# Density of states near the Fermi level, mean nearest-neighbour distance, work function and surface energy of films with (11-20) faces

This entry collects density of states near the Fermi level, mean nearest-neighbour distance, work function and surface energy of 12 films with (11-20) faces. We calculated everything with LDA, using SIESTA 5.4.2.

```
crystal         crystal structure    film  DOS within 0.2 eV of the Fermi level (states/eV per atom)  mean nearest-neighbour distance (Å)  work function (eV)  surface energy (J/m²)
Mg(11-20)                    R-3m   9.6 Å                                                      0.491                                 3.09                3.14                  0.936
Bi(11-20)                    R-3m   4.5 Å                                                      0.322                                 3.03                4.07                  0.429
AuSn(11-20)             NiAs type   6.5 Å                                                      0.699                                 2.80                4.54                  1.093
CdSnAs2(11-20)               R-3m   7.9 Å                                                      0.444                                 2.71                4.78                  0.732
AuPt(11-20)               WC type  12.5 Å                                                      0.576                                 2.68                5.30                  2.125
CaSiGe(11-20)                 R3m  11.7 Å                                                      0.253                                 2.59                3.10                  1.105
LiIr(11-20)               WC type   7.9 Å                                                      0.777                                 2.53                3.51                  2.642
Al3Ir(11-20)             P6_3/mmc   6.4 Å                                                      0.336                                 2.47                4.53                  1.667
TiS(11-20)                WC type   6.4 Å                                                      0.921                                 2.38                3.72                  2.191
CoCu(11-20)               WC type   6.1 Å                                                      1.171                                 2.33                4.65                  2.912
Cd2NF(11-20)                 R-3m   3.5 Å                                                      0.359                                 2.19                4.65                  1.257
Ti2C(11-20)                  R-3m   6.2 Å                                                      1.105                                 2.03                2.83                  3.486
```

There is no obvious pattern linking surface energy to work function among these crystals. The work function of AuPt(11-20) is largest in the table at 5.30 eV, while that of Ti2C(11-20) is smallest at 2.83 eV.